Computed surface energy, mean nearest-neighbour distance and work function for a set of films that contain molybdenum

Here we compare 11 films that contain molybdenum in terms of their surface energy, mean nearest-neighbour distance and work function. The values were computed with PBEsol, using GPAW 26.7.0.

| crystal | crystal structure | film | surface energy (J/m²) | mean nearest-neighbour distance (Å) | work function (eV) |
|---|---|---|---|---|---|
| WMoSi4(100) | C2/m | 3.9 Å | 2.6 | 2.4966 | 4.5 |
| NbW2Mo2(010) | Fmmm | 9.0 Å | 3.2 | 2.6792 | 4.6 |
| Nb2WMo2(10-11) | R-3m | 11.3 Å | 3.4 | 2.6743 | 3.5 |
| TaMoN2(10-10) | P-3m1 | 7.5 Å | 2.4 | 2.1223 | 4.5 |
| MoN(110) | I4/mmm | 6.0 Å | 2.0 | 2.0056 | 3.7 |
| MoP(11-20) | WC type | 8.0 Å | 2.7 | 2.4007 | 4.6 |
| MoSi2(001) | I4/mmm | 7.8 Å | 2.6 | 2.5268 | 4.5 |
| MoP4(001) | C2/c | 10.8 Å | 1.2 | 2.2246 | 4.9 |
| TaWMoSi6(100) | Fmm2 | 9.1 Å | 2.4 | 2.5601 | 4.3 |
| W2MoSi6(100) | C2/m | 5.9 Å | 2.7 | 2.4274 | 5.0 |
| CrMo(010) | Cmmm | 12.8 Å | 3.0 | 2.5152 | 4.7 |

- The surface energy spans a range from 1.2 J/m² for MoP4(001) to 3.4 J/m² for Nb2WMo2(10-11).
- The surface energy and the mean nearest-neighbour distance broadly go together: where the surface energy is higher, the mean nearest-neighbour distance is usually larger as well.
- One exception is MoP(11-20): its surface energy of 2.7 J/m² is higher than that of TaWMoSi6(100) (2.4 J/m²), but its mean nearest-neighbour distance, 2.4007 Å, is smaller than the 2.5601 Å of TaWMoSi6(100).
- The 5 crystals that contain tungsten have a mean surface energy of 2.9 J/m², the others one of 2.3 J/m².